## Computed volumes per atom for a set of crystals of space group I-4m2

Listed here are 17 crystals of space group I-4m2 together with their volumes per atom, as calculated in MACE at the MACE-MPA-0 level. Mean atomic masses are taken from the chemical formula rather than from the calculations.

```
crystal       mean atomic mass (u)  volume per atom (Å³)
CsRbSnBr2Cl4                 70.97                  34.8
Al3Ga2As5                    59.50                  23.5
KAlH4                        11.69                  15.7
SnSb                        120.23                  28.5
FePdB2                       45.97                   9.2
SiGe2                        57.78                  22.2
Cd3TeS2                      88.16                  29.4
Si9Ge                        32.54                  20.7
CsCoCuS2                     63.90                  21.6
Sc3Si2N3O4                   24.75                   9.8
Zn5TeSe4                     77.04                  24.9
LuScNb2O8                    44.48                  13.9
CeFeCoGe2                    80.03                  16.5
ZnCd2S3                      64.40                  24.1
Li2CrFeO4                    23.21                   9.3
MgCdCu4                      65.15                  14.7
AlGa2In2As5                  77.07                  25.9
```

Where the volume per atom is larger, the mean atomic mass is usually higher too, although the relation is not strict. KAlH4 and FePdB2 run against this trend. The volume per atom of KAlH4 is larger (15.7 Å³ versus 9.2 Å³), while its mean atomic mass is lower (11.69 u versus 45.97 u).